Calculations with HLE17 in VASP gave the degree of spin polarisation near the Fermi level and net spin moment per atom of 6 crystals that contain manganese, which are collected in this table. The calculations used structures previously relaxed with PBEsol.

| crystal | degree of spin polarisation (%) | net moment per atom (μB) |
|---|---|---|
| Mn4Co2SiGe (P-4m2) | 60 | 1.990 |
| Mn4Co2SiPb (P-4m2) | 50 | 2.094 |
| Mn4Al5Co (P4/mmm) | 45 | 1.192 |
| Mn4Al5Ni (P4/mmm) | 38 | 1.234 |
| Mn3Ga4 (Immm) | 35 | 1.417 |
| Mn3B4 (Immm) | 5 | 1.043 |

The degree of spin polarisation near the Fermi level tended to follow the net spin moment per atom. Crystals whose net spin moment per atom was larger generally showed a higher degree of spin polarisation near the Fermi level. One counterexample was Mn3Ga4, whose net spin moment per atom of 1.417 μB was larger than that of Mn4Al5Co, at 1.192 μB. Its degree of spin polarisation near the Fermi level, 35 %, was nevertheless lower than the 45 % found for Mn4Al5Co. Of the crystals in the table, Mn4Co2SiGe had the highest degree of spin polarisation near the Fermi level, at 60 %, and Mn3B4 the lowest, at 5 %.